We calculated the minimum direct gaps of 9 crystals that contain sulfur with AM05, using SIESTA. The table collects the results. Before these calculations, the structures had been relaxed with rev-vdW-DF2. Mean atomic mass is given for reference. It is determined by the formula, not computed.

```
crystal    structure  minimum direct gap (eV)  mean atomic mass (u)
GeSb2Te3S        R3m                     0.33                   104
HgSnS2           R3m                     0.66                    96
Sc2Ge2S5       P-3m1                     0.88                    44
ZnSnS2          R-3m                     0.90                    62
PbSnS2           R3m                     0.95                    98
CdSnS2           R3m                     0.97                    74
ZnSnS2           R3m                     1.18                    62
WS2         P6_3/mmc                     1.81                    83
WS2              R3m                     1.90                    83
```

The minimum direct gap ranges from 0.33 eV for GeSb2Te3S up to 1.90 eV for WS2 (R3m). Between the minimum direct gap and the mean atomic mass there is no clear pattern here. Down one group of the periodic table: ZnSnS2 (R3m) 1.18 eV, CdSnS2 0.97 eV, HgSnS2 0.66 eV. The minimum direct gap goes down at each step.